### Crystals of two elements, minimum direct gaps from calculation

Table contents: minimum direct gaps of 10 crystals of two elements, from PBE0 calculations performed with VASP 6.6.1. All structures had been relaxed with PBE prior to these calculations. Mean atomic masses are derived from the formulae and do not result from the calculations.

| crystal | structure | mean atomic mass (u) | minimum direct gap (eV) |
|---|---|---|---|
| BeO | wurtzite | 12.51 | 10.075 |
| BeS | wurtzite | 20.54 | 6.932 |
| Ge3N4 | P6_3/m | 39.13 | 3.981 |
| BeSe | wurtzite | 43.99 | 5.663 |
| Cu2O | Pn-3m | 47.70 | 2.740 |
| WO3 | P6/mmm | 57.96 | 2.939 |
| BeTe | wurtzite | 68.31 | 4.164 |
| Cs2O | R-3m | 93.94 | 2.587 |
| GeTe | R3m | 100.11 | 1.634 |
| HgTe | wurtzite | 164.09 | 0.597 |

A larger minimum direct gap is mostly accompanied by a lower mean atomic mass. Compared with Cu2O, BeTe has a larger minimum direct gap (4.164 eV against 2.740 eV), while its mean atomic mass is higher (68.31 u against 47.70 u). For the subset of 4 crystals that contain beryllium, the mean minimum direct gap is 6.708 eV. For the remaining crystals it is 2.413 eV. The minimum direct gap decreases steadily in the series BeO 10.075 eV, BeS 6.932 eV, BeSe 5.663 eV, BeTe 4.164 eV.